### Debye temperature and Young's modulus for a set of crystals of space group Fmmm

This table gives calculated values of the Debye temperature and Young's modulus for 12 crystals of space group Fmmm. All values come from PET-MAD-S 1.6 calculations run in UPET.

| crystal | elastic Debye temperature (K) | Young's modulus (GPa) |
|---|---|---|
| Hf2Te2H3F | 251.43 | 70 |
| Ta2Mo | 254.00 | 151 |
| CdSi4 | 280.06 | 54 |
| Hf2Te2HF3 | 283.29 | 90 |
| Nb2W3 | 307.71 | 214 |
| NbW2Mo2 | 348.47 | 242 |
| NbMo2 | 370.25 | 199 |
| NbMo4 | 391.13 | 222 |
| WMo6 | 399.01 | 263 |
| Nb2F | 400.99 | 172 |
| VW2Si4Ge2 | 565.88 | 364 |
| W3Mo2Si10 | 628.58 | 408 |

In most cases, the crystals whose Young's modulus is higher are also those whose Debye temperature is higher. NbW2Mo2 and Nb2F go against this tendency. The Young's modulus is 242 GPa for NbW2Mo2 and 172 GPa for Nb2F, so it is higher for NbW2Mo2, but the Debye temperature of NbW2Mo2 is lower: 348.47 K compared with 400.99 K.

On average, the Young's modulus is 298 GPa for the 5 crystals that contain tungsten. For the remaining crystals it is 137 GPa. The highest Young's modulus in the table belongs to W3Mo2Si10 and the lowest Young's modulus to CdSi4.